Here we look at 6 films that contain gallium. Their surface energy, band gap and ionisation energy were calculated in VASP 6.6.1 with r2SCAN, and the table below shows the results.

```
crystal           crystal structure    film  surface energy (J/m²)  band gap (eV)  ionisation energy (eV)
LuGaO3(11-20)                   R3c  10.8 Å                   1.37          3.354                     6.9
Al2GaAsP2(11-20)               P3m1   7.8 Å                   0.91          1.593                     5.8
Ga2AsN(11-20)                  P3m1   3.6 Å                   0.12          2.415                     5.5
AlGaSbAs(11-20)                P3m1   8.4 Å                   0.56          1.314                     5.2
SrGaSiH(11-20)                 P3m1   8.4 Å                   0.90          0.710                     4.0
ScGa3C3(11-20)                P-6m2   6.9 Å                   0.15          0.498                     3.8
```

The band gap is largest for LuGaO3(11-20), at 3.354 eV, and smallest for ScGa3C3(11-20), at 0.498 eV. On the whole, the ionisation energy rises along with the band gap: where the band gap is larger, the ionisation energy is usually higher too. Contrary to this tendency, Ga2AsN(11-20) has a larger band gap than Al2GaAsP2(11-20) (2.415 eV against 1.593 eV), while its ionisation energy is lower (5.5 eV against 5.8 eV).